# Results for crystals that contain lithium: band gaps

The table lists the band gaps of 10 crystals that contain lithium, calculated with PBEsol in Quantum ESPRESSO. The mean atomic mass is given for reference. It comes from the formula, not from the calculations. Band gaps from PBEsol are usually underestimated relative to measurement.

| crystal | mean atomic mass (u) | band gap (eV) |
|---|---|---|
| Li2HCl (R-3m) | 12.6 | 3.890 |
| Li2HCl (P4/mmm) | 12.6 | 3.664 |
| Li4AlGa3O8 (P1) | 24.5 | 3.661 |
| KLiI2O8 (R-3m) | 35.7 | 2.094 |
| SrLi2Nb2O7 (Cmcm) | 33.3 | 1.793 |
| Li2ZnCdAs2 (P-4m2) | 56.9 | 0.214 |
| Li3LaMn2 (P6/mmm) | 44.9 | 0.000 |
| Li4CdAu2Sn (R3m) | 81.6 | 0.000 |
| Li2TaOsSe6 (R3) | 85.9 | 0.000 |
| K2LiTe3 (Cmcm) | 78.0 | 0.000 |

Sorting by mean atomic mass shows a tendency: a higher mean atomic mass is usually paired with a smaller band gap. Compare KLiI2O8 and SrLi2Nb2O7. The mean atomic mass is 35.7 u for KLiI2O8 and 33.3 u for SrLi2Nb2O7, and the band gap is 2.094 eV for KLiI2O8 and 1.793 eV for SrLi2Nb2O7. The crystal with the higher mean atomic mass thus has the larger band gap, against the tendency.